**Crystals of space group Cm that contain nitrogen: volume per atom and density**

We calculated the volume per atom and density of 10 crystals of space group Cm that contain nitrogen. The method was PET-MAD-S 1.6+D3(BJ), and the program was UPET. The column for mean atomic mass needs no calculation. The formula of each crystal determines it.

```
crystal     volume per atom (Å³)  mean atomic mass (u)  density (g/cm³)
AlB5PN5                    11.63                  15.2            2.167
GaB5PN5                    12.03                  18.7            2.586
InB5PN5                    12.64                  22.5            2.955
Al3BN4                      9.17                  18.5            3.344
Sc3Al2GaN6                 11.97                  28.5            3.961
In4N3Cl3                   20.42                  60.8            4.941
Sc4AlGa3N8                 10.05                  33.0            5.451
AlGa6InN8                  11.62                  42.0            6.003
Ga2InN3                    12.61                  49.4            6.505
GaIn3N4                    14.32                  58.8            6.815
```

Of all crystals listed, GaIn3N4 has the highest density (6.815 g/cm³). AlB5PN5 has the lowest density (2.167 g/cm³). Crystals with a higher density tend to have a higher mean atomic mass. The trend is not strict. Compare AlGa6InN8 with In4N3Cl3. The density is 6.003 g/cm³ for AlGa6InN8 and 4.941 g/cm³ for In4N3Cl3. The mean atomic mass, however, is 42.0 u for AlGa6InN8 and 60.8 u for In4N3Cl3, so that of AlGa6InN8 is lower. The heavier atoms of In4N3Cl3 do not make it the denser crystal. Each atom takes up more room, with 20.42 Å³ against 11.62 Å³ for AlGa6InN8. This difference in volume fully accounts for the lower density of In4N3Cl3. In the series AlB5PN5 2.167 g/cm³, GaB5PN5 2.586 g/cm³, InB5PN5 2.955 g/cm³, one element moves down its group. The density rises at each step. Splitting the table helps here. The 4 crystals that contain boron average 2.763 g/cm³ in density, and the rest average 5.613 g/cm³.

Calculations of this kind do not show whether all of these crystals can be made. Some of them exist only on paper.